So we have 9 crystals that contain germanium. For each, the table shows the mean nearest-neighbour distance, transverse speed of sound and shear modulus, calculated with r2SCAN. The code was the unnamed code.

```
crystal     structure  mean nearest-neighbour distance (Å)  transverse speed of sound (km/s)  shear modulus (GPa)
SiGeO4          F-43m                               1.6214                              4.24                   44
Ge3C            P-4m2                               2.1667                              3.71                   78
Ge7C           Pmn2_1                               2.2360                              3.28                   58
SiGe6Sn4C          Cm                               2.3129                              2.82                   44
SiGe2Sn            Cm                               2.4568                              3.14                   48
Ti2NiPtGe2      P-4m2                               2.4757                              3.05                   79
Ge7Sn           P-43m                               2.4962                              2.99                   48
Ta2NbGe3        P-3m1                               2.6136                              2.67                   74
Pt4GeTe5         R-3m                               2.7776                              1.97                   44
```

- Now compare the transverse speed of sound with the mean nearest-neighbour distance. A higher transverse speed of sound mostly comes with a smaller mean nearest-neighbour distance.
- But look at Ti2NiPtGe2 and SiGe6Sn4C. Ti2NiPtGe2 has the higher transverse speed of sound, 3.05 km/s against 2.82 km/s. Yet its mean nearest-neighbour distance is larger: 2.4757 Å against 2.3129 Å.
- For the mean nearest-neighbour distance, the two ends are Pt4GeTe5 at 2.7776 Å and SiGeO4 at 1.6214 Å.